We calculated the density and volume per atom of 13 crystals of space group I4/mmm that contain arsenic with PBE, using the unnamed plane-wave code, and collected the results in the table below. We list the mean atomic mass for reference. It is taken from the formula rather than computed.

```
crystal   density (g/cm³)  volume per atom (Å³)  mean atomic mass (u)
AuAs3                8.91                 19.65                   105
MoAs3                7.77                 17.14                    80
BaAg2As2             6.97                 23.98                   101
In3As                6.79                 25.62                   105
InAs3                6.46                 21.81                    85
Ge2As                6.15                 19.81                    73
Ga3As                6.03                 19.56                    71
In2BAs3              5.44                 23.65                    78
As2Se                5.32                 23.80                    76
AlAs5                5.21                 21.32                    67
GaAs2                5.03                 24.16                    73
ScAs4                4.22                 27.12                    69
Al3As                3.69                 17.54                    39
```

Crystals with a higher mean atomic mass tend to have a higher density as well, though not in every case. The trend does not hold for In3As and MoAs3. The mean atomic mass is 105 u for In3As and 80 u for MoAs3, while the density is 6.79 g/cm³ for In3As, which is lower than the 7.77 g/cm³ of MoAs3. Although the atoms in In3As are heavier than those in MoAs3, In3As is less dense, because each atom occupies more volume: 25.62 Å³ compared with 17.14 Å³. The highest density in the table belongs to AuAs3 (8.91 g/cm³), and the lowest to Al3As (3.69 g/cm³).